# Data for crystals of space group I-42d: calculated density, lattice parameter a and minimum direct gap

We calculated the density, lattice parameter a and minimum direct gap of 9 crystals of space group I-42d with rSCAN. The calculations were run in GPAW, and the results are collected in the table below. The mean atomic mass is not a result of the calculations. It follows directly from the chemical formula.

```
crystal,mean atomic mass (u),density (g/cm³),a (Å),minimum direct gap (eV)
GaAuS2,83,6.42,5.67,0.34
GaCuTe2,97,5.92,6.03,0.73
GaCuSe2,73,5.52,5.62,0.54
AgGaS2,60,4.64,5.76,1.47
GeSe2,77,4.57,5.92,2.20
GaCuS2,49,4.37,5.33,1.18
GeS2,46,3.16,5.64,3.13
LiGaS2,35,2.90,5.59,3.54
SiS2,31,2.29,5.54,3.66
```

Of the crystals listed, GaCuTe2 has the largest lattice parameter a, at 6.03 Å, and GaCuS2 has the smallest lattice parameter a, at 5.33 Å. As a rule, crystals with a larger lattice parameter a also have a higher mean atomic mass, though the tendency is not strict.

One exception is LiGaS2. Its lattice parameter a is larger than that of GaCuS2 (5.59 Å against 5.33 Å), yet its mean atomic mass is lower (35 u against 49 u). Although the lattice parameter a of GaCuSe2 (5.62 Å) is close to that of GeS2 (5.64 Å), their mean atomic masses are well apart, at 73 u and 46 u.